The table lists maximum zone-centre phonon frequency without LO shift, elastic constant C44 and Young's modulus for 14 crystals that contain arsenic. We compute every value with PET-OMAD-S, running UPET.

| crystal | structure | max. phonon at Γ, no LO shift (cm⁻¹) | C44 (GPa) | Young's modulus (GPa) |
|---|---|---|---|---|
| K4ZnBiAs | R3m | 301 | 0.8 | 8.6 |
| SrAgAs | P4_2/mmc | 315 | 4.5 | 31.2 |
| Li2Mg3As2Te | P4/mmm | 381 | 16.8 | 59.4 |
| AlIn4As5 | I-4m2 | 337 | 34.7 | 67.2 |
| BaSrPt2As2 | P-3m1 | 213 | 26.9 | 67.5 |
| LuYBiAs | R3m | 168 | 49.4 | 73.2 |
| Al2GaIn2As5 | R3m | 362 | 25.7 | 76.9 |
| AlGa2InAs4 | P-42m | 338 | 43.2 | 82.2 |
| Al3InBAs5 | R3m | 615 | 30.5 | 89.0 |
| Ga3AlAs4 | P-4m2 | 368 | 48.4 | 92.8 |
| Al5As2P3 | R3m | 450 | 34.6 | 101.1 |
| Ga3In3As2N4 | P3m1 | 584 | 41.3 | 111.2 |
| Nb2AsC | P6_3/mmc | 603 | 162.4 | 295.5 |
| B3AsN2 | I-4m2 | 931 | 241.0 | 490.6 |

The table shows a clear tendency. Crystals whose elastic constant C44 is higher mostly have a Young's modulus that is higher too. One exception shows up with LuYBiAs and Al5As2P3: LuYBiAs has the higher elastic constant C44 (49.4 GPa against 34.6 GPa), and still its Young's modulus is lower, 73.2 GPa against 101.1 GPa. Now look at AlIn4As5 and Al2GaIn2As5, which give another exception. The elastic constant C44 of AlIn4As5 is higher (34.7 GPa versus 25.7 GPa), but its Young's modulus comes out lower than that of Al2GaIn2As5 (67.2 GPa versus 76.9 GPa).